## Point defects in crystals that contain silicon: gap between filled and empty levels and defect formation energy

The table below lists the gap between filled and empty levels and defect formation energy of 9 point defects in crystals that contain silicon. All values were calculated with PBEsol in SIESTA.

| crystal | crystal structure | defect | gap between filled and empty levels (eV) | defect formation energy (eV) |
|---|---|---|---|---|
| Si2GeN4 | P2_1/m | O interstitial, cell of 29 atoms | 3.481 | 0.97 |
| SiGe | Cm | Ge vacancy (site 5 of 6), cell of 35 atoms | 0.000 | 3.20 |
| SiGe5 | Imm2 | Ge interstitial, +1% biaxial strain in the (001) plane, cell of 31 atoms | 0.000 | 3.49 |
| SnSiO4 | Cmmm | O vacancy (3-fold site), −1% biaxial strain in the (001) plane, cell of 23 atoms | 2.282 | 3.51 |
| Si3Ge | C2/m | Si interstitial, cell of 33 atoms | 0.000 | 3.53 |
| Si3Ge3N8 | Cc | N vacancy (site 1 of 8), cell of 27 atoms | 0.000 | 3.64 |
| Li4Cd2SiGeO8 | Pm | Cd vacancy (site 1 of 2), cell of 31 atoms | 0.000 | 5.48 |
| Hf2SiGeO8 | I-4 | Si-on-Hf antisite (site 1 of 2), cell of 24 atoms | 2.500 | 5.74 |
| SiGe3N4O2 | P1 | Ge vacancy (site 1 of 3), cell of 29 atoms | 0.338 | 9.55 |

The defect formation energy and the gap between filled and empty levels appear to vary independently of each other within this set.